Below are density, formation energy and mean nearest-neighbour distance for 9 crystals of space group P1. Every value is a calculated result. The calculations used PBEsol and were run in Quantum ESPRESSO 7.5.

```
crystal,density (g/cm³),formation energy (eV/atom),mean nearest-neighbour distance (Å)
Li4H4SeSO10,2.3,-1.5637,1.472
Na8TiSiO8,2.7,-2.1350,1.995
Si2GeSnO8,3.4,-2.1555,1.684
HfSi4GeN8,5.3,-0.9753,1.760
Ga3In3As5P,5.3,-0.2427,2.474
In10SbAs6P3,5.4,-0.1775,2.595
CdCu2GeTe4,6.0,-0.0627,2.576
TaSbO5,6.6,-2.0670,1.931
Ru2Os2GeSn3,12.8,0.1299,2.557
```

The formation energy and the mean nearest-neighbour distance mostly rise together. Where the formation energy is higher, the mean nearest-neighbour distance is usually larger too. Li4H4SeSO10 and Na8TiSiO8 are an example of an exception. Although the formation energy of Li4H4SeSO10 is higher, at -1.5637 eV/atom against -2.1350 eV/atom, its mean nearest-neighbour distance is smaller, at 1.472 Å against 1.995 Å. Another exception is Ru2Os2GeSn3 compared with In10SbAs6P3. Ru2Os2GeSn3 has the higher formation energy, at 0.1299 eV/atom against -0.1775 eV/atom. Its mean nearest-neighbour distance is nonetheless smaller, at 2.557 Å against 2.595 Å. The largest mean nearest-neighbour distance in the table is that of In10SbAs6P3, 2.595 Å. The smallest is that of Li4H4SeSO10, 1.472 Å.